Crystals that contain lithium, with calculated longitudinal speed of sound, bulk modulus and mean nearest-neighbour distance

For 11 crystals that contain lithium we calculated the longitudinal speed of sound, bulk modulus and mean nearest-neighbour distance with MACE-MPA-0, using MACE, and collected the results in the table below.

| crystal | longitudinal speed of sound (km/s) | bulk modulus (GPa) | mean nearest-neighbour distance (Å) |
|---|---|---|---|
| LiCrAsBr (P3m1) | 3.86 | 41 | 2.6158 |
| Li2MgP (Pnma) | 6.50 | 40 | 2.5406 |
| LiCo6B4 (P-6m2) | 7.12 | 216 | 2.1044 |
| CaLiCu4 (Cmmm) | 4.23 | 55 | 2.5864 |
| Li4Mg2SiSn (Cmm2) | 5.32 | 40 | 2.7285 |
| CaLi4N2 (I4_1/amd) | 7.81 | 61 | 2.0210 |
| CsLiNb2O6 (P4/mmm) | 7.35 | 160 | 2.2038 |
| Li4TaNbVBiO12 (R3) | 5.24 | 100 | 1.9415 |
| LiAg7O4 (R-3m) | 3.20 | 59 | 2.0325 |
| Li9Sb2As (Immm) | 4.77 | 35 | 2.7014 |
| LiAgBi2O6 (R32) | 4.23 | 93 | 2.1081 |

The highest bulk modulus here is that of LiCo6B4, 216 GPa, and the lowest is that of Li9Sb2As, 35 GPa. Across the table, a larger mean nearest-neighbour distance tends to go with a lower bulk modulus. CsLiNb2O6 and CaLi4N2 go against this tendency. CsLiNb2O6 has the larger mean nearest-neighbour distance of the two (2.2038 Å against 2.0210 Å), yet its bulk modulus (160 GPa) is higher than that of CaLi4N2 (61 GPa). The same happens for LiCo6B4 and Li4TaNbVBiO12. Although LiCo6B4 has a larger mean nearest-neighbour distance (2.1044 Å, against 1.9415 Å for Li4TaNbVBiO12), its bulk modulus is higher, at 216 GPa compared with 100 GPa. A nearly equal mean nearest-neighbour distance does not mean a similar bulk modulus. LiCo6B4 has 2.1044 Å and 216 GPa, LiAgBi2O6 has 2.1081 Å and 93 GPa. Not every crystal here is known to be makeable. These calculations cannot show that, and some of the entries exist only on paper.